**Table of density of states near the Fermi level and work function for films with (110) faces that contain silicon**

The table lists the density of states near the Fermi level and work function of 9 films with (110) faces that contain silicon, calculated with r2SCAN in the unnamed plane-wave code. All crystal structures had previously been relaxed using PBE.

| crystal | crystal structure | film | DOS within 0.2 eV of the Fermi level (states/eV per atom) | work function (eV) |
|---|---|---|---|---|
| Ti2SiGe(110) | P2/m | 4.5 Å | 0.66 | 4.61 |
| NiMoSi(110) | – | 10 Å, Mo at the surface | 0.75 | 4.93 |
| W2MoSi4Ge2(110) | Imm2 | 9.3 Å | 0.44 | 4.67 |
| HfTiSi2Ge2(110) | F222 | 4.4 Å | 0.53 | 4.64 |
| Fe3Si(110) | Fm-3m | 5.9 Å | 0.72 | 4.71 |
| HfTiSi2(110) | P2_1/m | 15.1 Å | 0.52 | 3.34 |
| CoNi2AuSi4(110) | – | 9 Å, Au at the surface | 0.27 | 4.83 |
| Pd4Pt2Si2Ge(110) | Amm2 | 6.9 Å | 0.30 | 4.74 |
| Ni2Si(110) | antifluorite | 16.9 Å | 0.54 | 4.89 |

- Among these crystals, the density of states near the Fermi level is highest for NiMoSi(110) (0.75 states/eV per atom) and lowest for CoNi2AuSi4(110) (0.27 states/eV per atom).
- The table shows no clear relation between the density of states near the Fermi level and the work function.
- A similar density of states near the Fermi level does not imply a similar work function: HfTiSi2Ge2(110) and HfTiSi2(110) have densities of states near the Fermi level of 0.53 states/eV per atom and 0.52 states/eV per atom but work functions of 4.64 eV and 3.34 eV.